Calculations with LDA in GPAW 26.7.0 gave the densities of states near the Fermi level of 16 crystals that contain molybdenum, which are listed here. Structural relaxation preceded these calculations and was carried out with rev-vdW-DF2. Unlike the other columns, the mean atomic mass follows directly from the formula.

```json
[
  {"crystal": "PtMoTe4 (P-6m2)", "mean atomic mass (u)": 133.6, "DOS within 0.2 eV of the Fermi level (states/eV per atom)": 0.456},
  {"crystal": "MoSn2Te6 (R-3)", "mean atomic mass (u)": 122.1, "DOS within 0.2 eV of the Fermi level (states/eV per atom)": 0.632},
  {"crystal": "MoSnTe4 (P-3m1)", "mean atomic mass (u)": 120.8, "DOS within 0.2 eV of the Fermi level (states/eV per atom)": 0.797},
  {"crystal": "MoSnTe4 (P2/m)", "mean atomic mass (u)": 120.8, "DOS within 0.2 eV of the Fermi level (states/eV per atom)": 0.667},
  {"crystal": "PdMoTe4 (P-3m1)", "mean atomic mass (u)": 118.8, "DOS within 0.2 eV of the Fermi level (states/eV per atom)": 0.667},
  {"crystal": "TaMoTeSe3 (P3m1)", "mean atomic mass (u)": 106.9, "DOS within 0.2 eV of the Fermi level (states/eV per atom)": 0.574},
  {"crystal": "Hf2MoTe3S3 (Cm)", "mean atomic mass (u)": 103.5, "DOS within 0.2 eV of the Fermi level (states/eV per atom)": 0.590},
  {"crystal": "PtMoSe4 (P-6m2)", "mean atomic mass (u)": 101.2, "DOS within 0.2 eV of the Fermi level (states/eV per atom)": 0.559},
  {"crystal": "MoSbBr (P-6m2)", "mean atomic mass (u)": 99.2, "DOS within 0.2 eV of the Fermi level (states/eV per atom)": 1.107},
  {"crystal": "TaMoSe4 (P-6m2)", "mean atomic mass (u)": 98.8, "DOS within 0.2 eV of the Fermi level (states/eV per atom)": 0.431},
  {"crystal": "MoSnTe2S2 (P3m1)", "mean atomic mass (u)": 89.0, "DOS within 0.2 eV of the Fermi level (states/eV per atom)": 0.575},
  {"crystal": "MoSnSe4 (P-6m2)", "mean atomic mass (u)": 88.4, "DOS within 0.2 eV of the Fermi level (states/eV per atom)": 0.336},
  {"crystal": "WMoP2Br2 (P-6m2)", "mean atomic mass (u)": 83.6, "DOS within 0.2 eV of the Fermi level (states/eV per atom)": 0.966},
  {"crystal": "PtMoS4 (P-6m2)", "mean atomic mass (u)": 69.9, "DOS within 0.2 eV of the Fermi level (states/eV per atom)": 0.522},
  {"crystal": "MoBiN3 (P4mm)", "mean atomic mass (u)": 69.4, "DOS within 0.2 eV of the Fermi level (states/eV per atom)": 0.131},
  {"crystal": "MoPF (P-6m2)", "mean atomic mass (u)": 48.6, "DOS within 0.2 eV of the Fermi level (states/eV per atom)": 0.996}
]
```

In these data, the density of states near the Fermi level gives no clear indication of the mean atomic mass. The density of states near the Fermi level ranges from 0.131 states/eV per atom for MoBiN3 to 1.107 states/eV per atom for MoSbBr.